For 12 crystals of space group C2/m, the table reports the band gap on the k-point mesh and net spin moment per atom as calculated with r2SCAN in VASP. The calculations use crystal structures relaxed beforehand with another method, PBE+U. A gap below 0.1 eV counts as zero.

```json
[
  {"crystal": "Fe6PtO8", "gap on the k-point mesh (eV)": 0.38, "net moment per atom (μB)": 0.00},
  {"crystal": "Rb2V6O13", "gap on the k-point mesh (eV)": 0.36, "net moment per atom (μB)": 0.29},
  {"crystal": "RbNa7Ni2O6", "gap on the k-point mesh (eV)": 0.99, "net moment per atom (μB)": 0.00},
  {"crystal": "Y2Mn3Sb3O14", "gap on the k-point mesh (eV)": 0.83, "net moment per atom (μB)": 0.18},
  {"crystal": "NbCoO4", "gap on the k-point mesh (eV)": 1.06, "net moment per atom (μB)": 0.00},
  {"crystal": "Cs4Rb2Co2O5", "gap on the k-point mesh (eV)": 1.22, "net moment per atom (μB)": 0.00},
  {"crystal": "NaV4O8", "gap on the k-point mesh (eV)": 0.00, "net moment per atom (μB)": 0.08},
  {"crystal": "Sr4LaMn5O15", "gap on the k-point mesh (eV)": 0.00, "net moment per atom (μB)": 0.64},
  {"crystal": "Na3Mn2SbO6", "gap on the k-point mesh (eV)": 1.12, "net moment per atom (μB)": 0.00},
  {"crystal": "Rb2CrCo3F12", "gap on the k-point mesh (eV)": 0.00, "net moment per atom (μB)": 0.01},
  {"crystal": "Ti3VTl2O9", "gap on the k-point mesh (eV)": 0.90, "net moment per atom (μB)": 0.07},
  {"crystal": "V6Ag3O13", "gap on the k-point mesh (eV)": 0.00, "net moment per atom (μB)": 0.32}
]
```

The table shows a tendency for the band gap on the k-point mesh to be smaller when the net spin moment per atom is larger. Against the trend, the band gap on the k-point mesh of Y2Mn3Sb3O14 is larger than that of Rb2CrCo3F12, 0.83 eV against 0.00 eV, although its net spin moment per atom is larger, 0.18 μB against 0.01 μB. The mean net spin moment per atom is 0.27 μB for the 3 crystals that contain manganese and 0.09 μB for all other entries.